# Crystals that contain cobalt and their net spin moments per atom

We calculated the net spin moments per atom of 14 crystals that contain cobalt at the optB88-vdW level with VASP. The values are listed in the table below. Prior to these calculations, the geometries were optimised with PBEsol. The mean atomic mass listed in the table is not a calculated quantity but follows directly from the chemical formula.

```
crystal       structure  mean atomic mass (u)  net moment per atom (μB)
La2Co3             Cmce                  90.9                      0.32
LaZnCo4           P-6m2                  73.3                      0.70
CoAg2GeSe4       Pmn2_1                  82.9                      0.34
MnFeCoNi6Pd3         Pm                  70.1                      1.08
Co5C8             F-43m                  30.1                      0.00
LaZnCo2Ni2         Ama2                  73.3                      0.36
LiNbCoO4         P4_322                  31.8                      0.43
Co3Pd2RuSi3        Amm2                  63.9                      0.24
La2Zn2CoNi7       P-6m2                  73.2                      0.11
CoCu2PbSe4        I-42m                  88.6                      0.23
NbCoAg             Imma                  86.6                      0.27
MnFe2CoNi4         Pmmm                  57.5                      1.57
Co5O8             F-43m                  32.5                      0.39
InCo4Ge3             R3                  71.1                      0.13
```

For the crystals considered here, knowing the net spin moment per atom gives little indication of the mean atomic mass. MnFe2CoNi4 shows the largest net spin moment per atom of all entries, 1.57 μB. At the other end of the range lies Co5C8, with 0.00 μB. The 4 crystals that contain nickel have a mean net spin moment per atom of 0.78 μB, compared with 0.30 μB for the remainder.